Calculated surface energy, density of states near the Fermi level and mean nearest-neighbour distance for films that contain silicon

Here are 12 films that contain silicon with their surface energy, density of states near the Fermi level and mean nearest-neighbour distance. The values were calculated with PBEsol, using VASP 6.6.1.

```
crystal         crystal structure    film  surface energy (J/m²)  DOS within 0.2 eV of the Fermi level (states/eV per atom)  mean nearest-neighbour distance (Å)
ZrHfSi2(010)               Pmc2_1   5.2 Å                   2.51                                                       1.02                                 2.55
W2Si3Ge(010)                 Amm2   6.9 Å                   2.35                                                       0.68                                 2.53
TiWSi4(010)                  Amm2  10.0 Å                   1.99                                                       0.58                                 2.52
Re2Si(101)                 I4/mmm  11.1 Å                   3.62                                                       0.70                                 2.51
HfTiSi2(010)               Pmc2_1  10.2 Å                   2.62                                                       0.69                                 2.50
Ni3Si(111)             Cu3Au type   8.0 Å                   2.24                                                       1.00                                 2.42
ZrNiSi2(100)               Pmn2_1   9.6 Å                   1.58                                                       0.42                                 2.42
PdPtSi2(010)               Pmn2_1  11.1 Å                   1.79                                                       0.31                                 2.41
CoNiSi2(001)                 P2_1  13.3 Å                   1.53                                                       0.48                                 2.30
NiPdSi2(100)               Pmn2_1   8.5 Å                   1.81                                                       0.42                                 2.29
Ni2SiGe(100)               Pmn2_1   6.7 Å                   1.90                                                       0.42                                 2.28
TaSi2C3(11-20)               P3m1   9.5 Å                   2.23                                                       0.19                                 1.88
```

There is a tendency for a higher surface energy to go with a higher density of states near the Fermi level. It is a tendency, not a strict rule. The tendency does not hold for TaSi2C3(11-20) and CoNiSi2(001). Although TaSi2C3(11-20) has a higher surface energy (2.23 J/m² against 1.53 J/m²), its density of states near the Fermi level (0.19 states/eV per atom) is lower than that of CoNiSi2(001) (0.48 states/eV per atom).

If you separate out the 5 crystals that contain nickel, their mean surface energy is 1.81 J/m², compared with 2.44 J/m² for the rest. Although Ni3Si(111) and TaSi2C3(11-20) hardly differ in surface energy (2.24 J/m², 2.23 J/m²), they differ clearly in density of states near the Fermi level (1.00 states/eV per atom, 0.19 states/eV per atom). Of the crystals in the table, Re2Si(101) has the highest surface energy (3.62 J/m²) and CoNiSi2(001) the lowest surface energy (1.53 J/m²).